The table lists the bulk modulus, transverse speed of sound and Poisson's ratio of 10 crystals that contain zinc, calculated with PBE in the unnamed code. Unlike the calculated properties, the mean atomic mass requires nothing beyond the formula.

| crystal | structure | mean atomic mass (u) | bulk modulus (GPa) | transverse speed of sound (km/s) | Poisson's ratio |
|---|---|---|---|---|---|
| ZnCuO2 | P3m1 | 40.23 | 128.1 | 2.40 | 0.385 |
| ZnCdO2 | R3m | 52.45 | 104.0 | 2.06 | 0.387 |
| ZnCdAs4 | F222 | 79.58 | 40.6 | 2.02 | 0.267 |
| Zn3TeS2 | I-4m2 | 64.64 | 58.3 | 2.46 | 0.292 |
| ZnCd3Se3S | R3m | 83.95 | 49.5 | 1.87 | 0.338 |
| Zn2Cd2SiGeS8 | C2/m | 50.91 | 70.3 | 2.38 | 0.350 |
| MgZn2O3 | P3m1 | 33.84 | 123.7 | 3.06 | 0.345 |
| Li4Zn4AsP3 | P-43m | 38.09 | 61.2 | 3.52 | 0.189 |
| ZnHg2TeS2 | Imm2 | 109.71 | 47.6 | 1.65 | 0.332 |
| MgZnSn4O10 | Amm2 | 45.28 | 133.7 | 3.14 | 0.320 |

Of the crystals listed, MgZnSn4O10 has the highest bulk modulus, 133.7 GPa, and ZnCdAs4 has the lowest, 40.6 GPa. As a rule, a higher bulk modulus goes with a lower mean atomic mass, though not in every case. The tendency does not hold for ZnCdO2 and Li4Zn4AsP3. The bulk modulus of ZnCdO2, 104.0 GPa, is higher than that of Li4Zn4AsP3, 61.2 GPa, but its mean atomic mass, 52.45 u, is higher than the 38.09 u of Li4Zn4AsP3.